## Calculated transverse speed of sound, shear modulus and mean nearest-neighbour distance of crystals that contain zirconium

All entries in the table come from PET-OMAD-S calculations in UPET 0.3.1 and give the transverse speed of sound, shear modulus and mean nearest-neighbour distance of 16 crystals that contain zirconium.

```
crystal          structure  transverse speed of sound (km/s)  shear modulus (GPa)  mean nearest-neighbour distance (Å)
Zr4ZnAg               Cmmm                               1.9                 25.8                               2.9502
ZrAg                P4/nmm                               2.3                 45.1                               2.8740
ZrZnIr2            Heusler                               2.2                 69.1                               2.7123
ZrHfGe2             P4/mmm                               2.5                 54.7                               2.6930
ZrPtGe        half-Heusler                               2.4                 58.7                               2.6556
ZrWSi2                Pmmm                               2.8                 68.1                               2.6203
ZrHf3Si4                Pm                               3.1                 86.8                               2.5742
Zr2HfTiSi3Ge            Pm                               3.5                 85.7                               2.5734
CaZrPN                 R3m                               3.9                 67.3                               2.4364
ZrIrSi3               I4mm                               2.3                 42.1                               2.4284
Zr4SiC                Imma                               2.4                 32.4                               2.3490
ZrHf4C5               R-3m                               3.7                156.8                               2.3070
Sc3ZrN4              Pm-3m                               5.8                173.0                               2.2416
Zr2HfTiN4            P-6m2                               4.1                143.8                               2.2114
ZrTi3C4              Pm-3m                               5.1                142.8                               2.2055
Zr3TiH8             I4/mmm                               1.8                 18.3                               1.9686
```

Crystals with a higher transverse speed of sound tend to have a higher shear modulus as well. The trend does not hold for ZrHfGe2 and ZrZnIr2, among others: ZrHfGe2 has the higher transverse speed of sound of the two (2.5 km/s against 2.2 km/s) but a lower shear modulus (54.7 GPa against 69.1 GPa). CaZrPN and ZrHf3Si4 likewise deviate from the trend. With 3.9 km/s, the transverse speed of sound of CaZrPN is higher than the 3.1 km/s of ZrHf3Si4, but the shear modulus of CaZrPN is lower: 67.3 GPa against 86.8 GPa. The 3 crystals that contain nitrogen have a mean transverse speed of sound of 4.6 km/s, the others one of 2.8 km/s.